### Lattice parameter a and formation energy of crystals of space group I-4m2

Listed below are 7 crystals of space group I-4m2 together with their lattice parameter a and formation energy. The values come from MS-PBEl calculations performed in VASP.

| crystal | a (Å) | formation energy (eV/atom) |
|---|---|---|
| MgZn4O5 | 3.262 | -1.5775 |
| TiSiO4 | 3.629 | -2.7444 |
| TiGeO4 | 3.741 | -2.2818 |
| TiSnO4 | 3.895 | -2.2725 |
| HfTiO4 | 3.905 | -3.2698 |
| ZrTiO4 | 3.916 | -3.2231 |
| MgZn4Te5 | 4.395 | -0.5294 |

Comparing the lattice parameter a with the formation energy across the table reveals no consistent pattern.